For 17 films that contain copper, surface energy and mean nearest-neighbour distance were computed at the MACE-MPA-0 level using MACE and are summarized in the table.

| crystal | crystal structure | film | surface energy (J/m²) | mean nearest-neighbour distance (Å) |
|---|---|---|---|---|
| Al3CuRu(110) | I4mm | 8.8 Å | 1.208 | 2.544 |
| Al2CoCu(110) | P4/mmm | 8.0 Å | 1.476 | 2.454 |
| LaCuSO(100) | P4/nmm | 8.0 Å | 0.697 | 2.283 |
| Al4Cu(001) | I4/m | 7.9 Å | 0.861 | 2.648 |
| ZnCuTeS(11-20) | R3m | 7.6 Å | 0.319 | 2.352 |
| NbCuO3(100) | C2/m | 10.2 Å | 0.406 | 1.879 |
| AlInCu2Se4(11-20) | P-3m1 | 9.9 Å | 0.149 | 2.408 |
| Co2Cu(10-10) | P-3m1 | 10.7 Å | 2.208 | 2.421 |
| Cu3AuSn4(10-10) | P-3m1 | 3.7 Å | 0.499 | 2.618 |
| CeCu2Ge2(100) | I4/mmm | 6.2 Å | 1.287 | 2.569 |
| CuTe2Br(010) | P2_1/c | 4.8 Å | 0.146 | 2.473 |
| Cu3Pd(311) | Cu3Au type | 6.6 Å | 1.534 | 2.537 |
| Al5NiCu2Ag2(010) | Cm | 4.1 Å | 0.997 | 2.478 |
| ZnCu(110) | CsCl type | 6.2 Å | 1.011 | 2.549 |
| Cu3Sn(0001) | P6_3/mmc | 10.8 Å | 0.847 | 2.638 |
| Al7Cu(110) | Pmmm | 4.6 Å | 0.714 | 2.755 |
| La2CuO4(100) | I4/mmm | 8.0 Å | 0.872 | 2.158 |

Co2Cu(10-10) has the highest surface energy in the table (2.208 J/m²), and CuTe2Br(010) has the lowest surface energy (0.146 J/m²). Mean nearest-neighbour distance varies independently of surface energy across the listed crystals, as far as the table shows.